Using VASP with rev-vdW-DF2, the Fermi velocity and mean nearest-neighbour distance were calculated for 10 crystals of space group P4/mmm, and the results are collected below.

| crystal | mean Fermi velocity (×10⁵ m/s) | mean nearest-neighbour distance (Å) |
|---|---|---|
| InAg2Au | 11.8 | 2.9187 |
| CuPd2Sn | 6.7 | 2.7764 |
| Nb2PtRu | 4.5 | 2.7680 |
| Ti2AlMo | 3.5 | 2.7236 |
| Ti2GaMo | 3.6 | 2.7176 |
| Ti2CuMo | 3.2 | 2.6843 |
| TiAlPt2 | 3.5 | 2.6768 |
| HfNbN2 | 8.4 | 2.2378 |
| GaAgO2 | 1.6 | 2.0767 |
| CdCoO2 | 2.5 | 2.0388 |

In general, the mean nearest-neighbour distance is larger where the Fermi velocity is higher, although the trend is not strict. The tendency does not hold for HfNbN2 and Ti2AlMo. Although HfNbN2 has a higher Fermi velocity (8.4 ×10⁵ m/s, against 3.5 ×10⁵ m/s for Ti2AlMo), its mean nearest-neighbour distance of 2.2378 Å is smaller than the 2.7236 Å of Ti2AlMo. Among the crystals listed, InAg2Au has the largest mean nearest-neighbour distance (2.9187 Å) and CdCoO2 the smallest (2.0388 Å).